I ran LDA calculations in Quantum ESPRESSO 7.5 for 7 crystals that contain oxygen, and the table below gives the minimum direct gaps that came out of them. The geometries come from an earlier relaxation with PBE, not from these calculations. The mean atomic mass follows from the formula of each crystal and is not one of the calculated results.

```json
[
  {"crystal": "WO3", "structure": "P6/mmm", "minimum direct gap (eV)": 1.28, "mean atomic mass (u)": 58.0},
  {"crystal": "SnO2", "structure": "P3_121", "minimum direct gap (eV)": 1.74, "mean atomic mass (u)": 50.2},
  {"crystal": "Cu2O", "structure": "Pn-3m", "minimum direct gap (eV)": 0.47, "mean atomic mass (u)": 47.7},
  {"crystal": "HfSiO4", "structure": "I4_1/a", "minimum direct gap (eV)": 4.89, "mean atomic mass (u)": 45.1},
  {"crystal": "GeO2", "structure": "P3_221", "minimum direct gap (eV)": 3.16, "mean atomic mass (u)": 34.9},
  {"crystal": "TiO2", "structure": "P3_121", "minimum direct gap (eV)": 3.36, "mean atomic mass (u)": 26.6},
  {"crystal": "TiSiO4", "structure": "Cmmm", "minimum direct gap (eV)": 1.00, "mean atomic mass (u)": 23.3}
]
```

The largest minimum direct gap belongs to HfSiO4 and the smallest minimum direct gap belongs to Cu2O, with values of 4.89 eV and 0.47 eV. As far as this table goes, the mean atomic mass shows no clear dependence on the minimum direct gap.